Density of states near the Fermi level and net spin moment per atom of single layers that contain oxygen

The table lists the density of states near the Fermi level and net spin moment per atom of 10 single layers that contain oxygen, calculated with PBEsol in Quantum ESPRESSO.

| crystal | DOS within 0.2 eV of the Fermi level (states/eV per atom) | net moment per atom (μB) |
|---|---|---|
| MnFeP2O6 | 0.5 | 0.900 |
| VBrO | 0.8 | 0.667 |
| Sr2FeI2O2 | 0.3 | 0.515 |
| FeCuO4 | 0.3 | 0.438 |
| V2GeO2 | 0.9 | 0.380 |
| FeRhO4 | 0.9 | 0.370 |
| Sr2CoI2O2 | 0.8 | 0.351 |
| FeNiO4 | 0.4 | 0.333 |
| NiO8F2 | 0.6 | 0.182 |
| NiClO | 0.7 | 0.092 |

Among the crystals listed, the net spin moment per atom gives no clear indication of the density of states near the Fermi level.